**Crystals of space group R3m and their calculated effective electron mass and minimum direct gap**

Calculated values of the effective electron mass and minimum direct gap are reported for 17 crystals of space group R3m. VASP 6.6.1 was used throughout, with SCAN as the method. The structures used here were obtained from a preceding relaxation with PBE. The values of the mean atomic mass follow from the formula of each crystal and are not computed quantities.

```
crystal     electron mass (mₑ)  mean atomic mass (u)  minimum direct gap (eV)
Ca2ZrHfO6                0.473                    45                    4.214
Si4GeC5                  0.301                    25                    3.086
Al2AsP                   0.326                    40                    2.592
Si4SnC5                  0.303                    29                    2.377
ScAlSb2                  0.653                    79                    1.491
Y3Sc3AlN7                0.273                    38                    1.415
Y3Sc3GaN7                0.320                    41                    1.411
CdPbTeS                  0.191                   120                    1.135
Hf2Si3C5                 0.747                    50                    1.066
Mg2Zn2CdO5               0.260                    37                    1.019
Pb5Te4S                  0.406                   158                    0.958
NaBS2                    0.228                    24                    0.874
Al3Ga4As7                0.056                    63                    0.834
Ge4SnTe4S                0.256                    95                    0.706
Al2SbAs                  0.110                    63                    0.681
Mg2PCl                   0.254                    29                    0.595
Al5Sb4P                  0.158                    65                    0.497
```

The effective electron mass ranges from 0.056 mₑ for Al3Ga4As7 to 0.747 mₑ for Hf2Si3C5. On the whole, crystals with a larger effective electron mass are found to have a larger minimum direct gap. This tendency does not hold for Hf2Si3C5 and Si4GeC5. Although Hf2Si3C5 has the larger effective electron mass of the two (0.747 mₑ against 0.301 mₑ), its minimum direct gap, 1.066 eV, is smaller than that of Si4GeC5, 3.086 eV. Another deviation is observed for Pb5Te4S, whose effective electron mass is larger than that of Y3Sc3AlN7 (0.406 mₑ versus 0.273 mₑ). Nevertheless, the minimum direct gap obtained for Pb5Te4S, 0.958 eV, is smaller than the 1.415 eV found for Y3Sc3AlN7. The 3 crystals that contain arsenic have a mean effective electron mass of 0.164 mₑ, compared with 0.345 mₑ for the others.